The table lists band gaps for 7 crystals of space group C2/m that contain chlorine, calculated with LDA in GPAW. The calculations use structures relaxed earlier with PBE+D3(BJ). The column of mean atomic mass follows directly from each formula.

```
crystal,band gap (eV),mean atomic mass (u)
Sc2Bi2As3Cl3,0.000,83.90
CuBiCl4,0.610,69.05
CuSbCl4,0.555,54.52
NbSbCl8,0.000,49.83
CuAsCl4,0.310,46.71
CuCl2,0.000,44.82
LiGaCl4,2.936,36.41
```

The data show no clear dependence of mean atomic mass on band gap. With only one element changing down its group, the band gap grows at each step (CuAsCl4 0.310 eV, CuSbCl4 0.555 eV, CuBiCl4 0.610 eV).

Band gaps calculated with LDA are usually smaller than measured ones.